# Films with (11-20) faces that contain gold: surface energy and mean nearest-neighbour distance

We calculated the surface energy and mean nearest-neighbour distance of 9 films with (11-20) faces that contain gold. The method was EAM, and the program was LAMMPS 22 Jul 2025.

| crystal | crystal structure | film | surface energy (J/m²) | mean nearest-neighbour distance (Å) |
|---|---|---|---|---|
| Cu2Au(11-20) | CdI2 type | 4.1 Å | 1.682 | 2.50 |
| AuPt(11-20) | WC type | 9.7 Å | 1.571 | 2.68 |
| Cu3Au(11-20) | R-3m | 5.4 Å | 1.553 | 2.50 |
| AuPd(11-20) | WC type | 5.6 Å | 1.405 | 2.67 |
| AgAu2Pd(11-20) | P-6m2 | 7.2 Å | 1.271 | 2.72 |
| Ag6Au(11-20) | R-3 | 3.8 Å | 1.169 | 2.73 |
| Ag3Au(11-20) | R-3m | 4.4 Å | 1.125 | 2.74 |
| AgAu2(11-20) | P-3m1 | 7.2 Å | 1.117 | 2.75 |
| AgAu(11-20) | WC type | 5.8 Å | 1.112 | 2.73 |

Crystals with a higher surface energy tend to have a smaller mean nearest-neighbour distance. The trend is not strict. Compare Ag3Au(11-20) with AgAu(11-20). The surface energy is 1.125 J/m² for Ag3Au(11-20) and 1.112 J/m² for AgAu(11-20). The mean nearest-neighbour distance, however, is 2.74 Å for Ag3Au(11-20) and 2.73 Å for AgAu(11-20), so that of Ag3Au(11-20) is larger.